Calculations with revTPSS in VASP 6.6.1 were carried out for 13 crystals that contain indium, and the resulting effective hole mass and band gap are tabulated below. The geometries were taken from an earlier relaxation carried out with PBE. Unlike the other columns, the mean atomic mass is obtained from the formula alone and was not calculated.

| crystal | mean atomic mass (u) | hole mass (mₑ) | band gap (eV) |
|---|---|---|---|
| Al2InBN4 (P3m1) | 29.5 | 0.632 | 1.0 |
| Li2In2SiGe3O12 (P1) | 34.1 | 2.721 | 2.8 |
| Sc2AlInN4 (Cm) | 36.0 | 0.492 | 1.3 |
| Sc2AlGa3In2O12 (R3) | 37.4 | 4.535 | 2.8 |
| Sc3GaInN5 (R3m) | 38.9 | 0.605 | 1.1 |
| TaInSi2O8 (I-4m2) | 40.0 | 2.453 | 3.6 |
| YSc3InN5 (R3m) | 40.9 | 0.406 | 0.5 |
| LiInS2 (R3m) | 46.5 | 0.797 | 0.9 |
| ScInN2 (R-3m) | 46.9 | 0.408 | 1.9 |
| RbZr2InO6 (I-42m) | 47.9 | 1.414 | 1.7 |
| YInN2 (R-3m) | 57.9 | 0.609 | 1.4 |
| AlGa2In3P6 (Pm) | 58.1 | 0.191 | 1.1 |
| Al2GaInSb4 (P1) | 90.7 | 0.087 | 0.4 |

A tendency can be seen in the table: where the band gap is larger, the effective hole mass is usually larger too. An exception to this is found in ScInN2 and LiInS2. The band gap of ScInN2 is larger (1.9 eV against 0.9 eV), yet its effective hole mass is smaller, at 0.408 mₑ compared with 0.797 mₑ.

Another case of this kind is found when Sc2AlInN4 is compared with Al2InBN4. The larger band gap belongs to Sc2AlInN4 (1.3 eV versus 1.0 eV), but an effective hole mass of 0.492 mₑ is obtained for it, which is smaller than the 0.632 mₑ of Al2InBN4. At one end of the range lies Sc2AlGa3In2O12, whose effective hole mass of 4.535 mₑ is the largest in the table. At the other end lies Al2GaInSb4, with 0.087 mₑ.